### Point defects in crystals that contain oxygen, with maximum gap near the Fermi level and maximum atomic spin moment

Given below are maximum gap near the Fermi level and maximum atomic spin moment of 16 point defects in crystals that contain oxygen, as calculated with r2SCAN using the unnamed code. The geometries used here come from an earlier relaxation with PBE.

```
crystal    crystal structure                                                              defect  max. gap near the Fermi level (eV)  max. spin moment of an atom (μB)
Mg4ZnO5                 I4/m                                          Li-doped, cell of 40 atoms                                4.22                             0.143
Al3GaO6                   Cm                                          Ge-doped, cell of 40 atoms                                2.82                             0.210
ZrHfSi2O8                I-4                                           F-doped, cell of 24 atoms                                4.38                             0.333
ZrHf3O8                   P1                                           P-doped, cell of 24 atoms                                1.66                             0.386
Mg2SiO4               spinel                                          Ag-doped, cell of 56 atoms                                3.83                             0.406
MgHfSi2O7                 C2                                           B-doped, cell of 33 atoms                                4.49                             0.444
La2O3                  P-3m1                                                             11.1% P                                2.52                             0.468
PbTiO3                  Cmm2  N-doped, −2.4% biaxial strain in the (110) plane, cell of 40 atoms                                1.12                             0.566
ZrHfTi2O8               Pmm2                                          In-doped, cell of 24 atoms                                1.79                             0.618
GeO2                    C2/m                                           V-doped, cell of 36 atoms                                1.44                             0.704
Sc2O3                   C2/m                          Sc vacancy (site 1 of 3), cell of 29 atoms                                3.04                             0.727
Zr2HfTiO8                 Pm                                          Cu-doped, cell of 48 atoms                                2.00                             0.729
ScGa3O6                   Cm                          Ga vacancy (site 1 of 3), cell of 29 atoms                                2.32                             0.740
MgCoO2                Pmn2_1                                 Co-on-Mg antisite, cell of 32 atoms                                0.86                             2.455
LiCrO2                  C2/m                                           F-doped, cell of 32 atoms                                1.35                             2.645
TiMn2SnO6                 R3                                          In-doped, cell of 40 atoms                                1.16                             4.157
```

The maximum atomic spin moment ranges from 0.143 μB for Li-doped Mg4ZnO5 to 4.157 μB for In-doped TiMn2SnO6. Where the maximum atomic spin moment is larger, the maximum gap near the Fermi level is usually smaller. Compare the Sc vacancy in Sc2O3 (maximum atomic spin moment 0.727 μB, maximum gap near the Fermi level 3.04 eV) with P-doped ZrHf3O8 (maximum atomic spin moment 0.386 μB, maximum gap near the Fermi level 1.66 eV). The Sc vacancy in Sc2O3 has the larger maximum atomic spin moment, yet the larger maximum gap near the Fermi level. The tendency is also broken by the Ga vacancy in ScGa3O6 and N-doped PbTiO3. The maximum atomic spin moment of the Ga vacancy in ScGa3O6 is larger than that of N-doped PbTiO3 (0.740 μB compared with 0.566 μB), yet the Ga vacancy in ScGa3O6 shows a larger maximum gap near the Fermi level (2.32 eV compared with 1.12 eV).